**Results for films that contain titanium: work function and density of states near the Fermi level**

The table lists work function and density of states near the Fermi level for 17 films that contain titanium, calculated with vdW-DF-cx in SIESTA 5.4.2. The geometries were taken from a previous relaxation with PBEsol.

```
crystal            crystal structure                     film  work function (eV)  DOS within 0.2 eV of the Fermi level (states/eV per atom)
Ti4Al6Rh5Ru5(110)                  –  10 Å, Ti at the surface                 4.5                                                      0.652
TiTaSi4(100)                    Amm2                    5.3 Å                 4.5                                                      0.617
Ti2Ni3Pt3(111)                     –   9 Å, Ni at the surface                 4.4                                                      0.684
TiAlCo2(110)                  P4/mmm                    6.2 Å                 4.4                                                      0.578
TiPdSi2(010)                  P2_1/m                    5.3 Å                 4.4                                                      0.623
TiAl2(111)                  fluorite                   17.8 Å                 4.2                                                      0.842
Ti2PdSi2Ge(001)                    –   9 Å, Pd at the surface                 4.2                                                      0.642
TiNiSi4(11-20)                  R-3m                    3.6 Å                 4.1                                                      0.482
Ti2SeS(11-20)                  P-6m2                    8.2 Å                 3.6                                                      0.845
HfTiSi2(100)                  Pmn2_1                    9.2 Å                 3.5                                                      0.468
TiNbCN(11-20)                   P3m1                    5.9 Å                 3.4                                                      0.509
TiNb4AlC2(11-20)               P-6m2                    4.6 Å                 3.4                                                      0.845
TiTaSi2(010)                   P-6m2                    4.4 Å                 3.3                                                      0.924
HfTiCN(11-20)                    R3m                    4.7 Å                 3.3                                                      0.359
Ti4CN(100)                     I-4m2                    4.2 Å                 3.2                                                      0.785
ZrTiN2(11-20)                  P-6m2                    4.6 Å                 3.0                                                      0.664
TiTa2N3(001)                  I4/mmm                   19.5 Å                 2.8                                                      0.421
```

Density of states near the Fermi level and work function show no consistent connection in these data. Similar density of states near the Fermi level does not imply similar work function: Ti4Al6Rh5Ru5(110) (0.652 states/eV per atom, 4.5 eV) and ZrTiN2(11-20) (0.664 states/eV per atom, 3.0 eV) are an example. Mean work function: 3.1 eV for the 5 crystals that contain nitrogen, 4.0 eV for the remaining ones.